**Maximum atomic spin moment and band gap on the k-point mesh of crystals of space group P2_1/c**

The table lists maximum atomic spin moment and band gap on the k-point mesh for 14 crystals of space group P2_1/c, calculated with r2SCAN in VASP. Before the calculations, each structure was relaxed using PBE+U. Gaps under 0.1 eV are given as zero. The mean atomic mass is not a calculated result. It follows from the formula. Whether every crystal here can actually be made is not settled by these calculations, and some are known only on paper.

| crystal | max. spin moment of an atom (μB) | gap on the k-point mesh (eV) | mean atomic mass (u) |
|---|---|---|---|
| Mg2VMnF10 | 3.79 | 0.00 | 24.6 |
| Na2VCuF6 | 1.87 | 1.27 | 27.4 |
| VMnZn2F10 | 3.81 | 0.00 | 30.5 |
| Ti2MnAs2O10 | 4.53 | 1.90 | 30.7 |
| Ni3SeO6 | 1.66 | 1.20 | 35.1 |
| Y2MnNiO6 | 2.98 | 1.80 | 38.7 |
| NiTeO3F | 1.63 | 0.14 | 42.2 |
| Ca2CoOsO6 | 1.73 | 0.00 | 42.5 |
| VCuSb2O6 | 0.00 | 0.79 | 45.4 |
| MnTlPO4 | 4.54 | 2.79 | 50.6 |
| CoHgF5 | 3.19 | 1.08 | 50.6 |
| Sr2MnIrO6 | 4.18 | 0.00 | 51.8 |
| Cs4Rb2Mn2O7 | 2.79 | 0.17 | 61.6 |
| MnNiBi2O6 | 3.00 | 1.02 | 62.8 |

Sorting by maximum atomic spin moment gives no recognizable pattern in band gap on the k-point mesh.